### Crystals that contain germanium: minimum optical phonon frequency and density

Table lists 17 crystals that contain germanium with minimum optical phonon frequency and density, calculated with SevenNet-0 in SevenNet 0.13.0.

| crystal | min. optical phonon at Γ (cm⁻¹) | density (g/cm³) |
|---|---|---|
| Si5Ge (Pmma) | 82.7 | 2.825 |
| HfGe3F10 (Pmmm) | −278.3 | 5.640 |
| V5W3Ge (Fmm2) | 64.2 | 11.259 |
| TaSi5Ge2C4 (P3m1) | −28.7 | 5.194 |
| MnRh2Ge (Heusler) | 74.3 | 9.813 |
| Mg3CdGe4O8 (Pm) | 17.4 | 4.118 |
| ZrTiGe2O6 (P4/mmm) | −302.8 | 4.834 |
| Co4Si3Ge (R3) | 149.4 | 7.245 |
| Hf2GeN4 (P-3m1) | 50.4 | 8.452 |
| Ta2Si3Ge (C2) | 86.3 | 9.402 |
| Si5Ge (I-4m2) | 126.8 | 2.823 |
| SiGe11 (P3m1) | 27.2 | 4.886 |
| ZnGeP2 (I-42d) | 89.8 | 4.048 |
| ZrGe2SnO6 (I4mm) | −261.1 | 5.373 |
| In2SiGeO7 (Pm) | −36.5 | 5.258 |
| Si2GeSn (P3m1) | 72.3 | 4.195 |
| Si5Ge2C5 (Cm) | −57.5 | 3.304 |

The highest minimum optical phonon frequency belongs to Co4Si3Ge (149.4 cm⁻¹) and the lowest to ZrTiGe2O6 (−302.8 cm⁻¹). The table gives no clear link between density and minimum optical phonon frequency. The phonon frequencies are tabulated below, with imaginary frequencies written as negative numbers. A structure with one or more of these is not stable in this form. Calculations like these say nothing about whether each crystal can actually be made. Some of them exist only on paper.